# The volume per atom and formation energy of crystals that contain lead

Calculations with r2SCAN in VASP gave the volume per atom and formation energy of 14 crystals that contain lead. The table below shows the results. The mean atomic mass depends only on the formula. The calculations do not affect it.

| crystal | structure | volume per atom (Å³) | mean atomic mass (u) | formation energy (eV/atom) |
|---|---|---|---|---|
| ZrAl2PbO6 | P4/mmm | 10.2 | 44.84 | -2.8175 |
| CaZrPb2O6 | P4mm | 14.9 | 64.17 | -2.2706 |
| Tl2SnPbF6 | P4/mmm | 21.0 | 84.87 | -2.1391 |
| WPb2O5 | C2/m | 17.7 | 84.78 | -1.8823 |
| TaPb2BiO6 | Amm2 | 16.9 | 90.03 | -1.8604 |
| CsPbBr3 | cubic perovskite | 41.4 | 115.96 | -1.5918 |
| CsPbIBr2 | P4/mmm | 45.0 | 125.36 | -1.4926 |
| RuPb2BiO6 | Fm-3m | 14.8 | 82.04 | -1.1208 |
| CdPb3Te2Se2 | Cm | 30.4 | 143.39 | -0.5574 |
| Sn2PbSe3 | P-3m1 | 28.0 | 113.59 | -0.4967 |
| Zr5ZnPb3 | P6_3/mcm | 22.1 | 127.01 | -0.4462 |
| Ge2PbS3 | Immm | 22.1 | 74.77 | -0.2801 |
| LaZn3SiPb | P6_3/mmc | 21.1 | 95.06 | -0.0349 |
| Zr3Ge2PbC2 | Cmm2 | 22.3 | 81.27 | 0.0417 |

The volume per atom ranges from 10.2 Å³ for ZrAl2PbO6 to 45.0 Å³ for CsPbIBr2. Crystals with a higher mean atomic mass mostly have a larger volume per atom as well. TaPb2BiO6 goes against this tendency when set beside Ge2PbS3. Its mean atomic mass is higher (90.03 u against 74.77 u). Its volume per atom is smaller (16.9 Å³ against 22.1 Å³). The mean atomic mass of CsPbIBr2 and Zr5ZnPb3 is nearly the same (125.36 u and 127.01 u). Their volume per atom values, 45.0 Å³ and 22.1 Å³, are clearly apart. Averaged over the 5 crystals that contain oxygen, the volume per atom is 14.9 Å³. Averaged over the others, it is 28.2 Å³.

Whether all of these crystals can be made is not shown by such calculations. Some of them exist only on paper.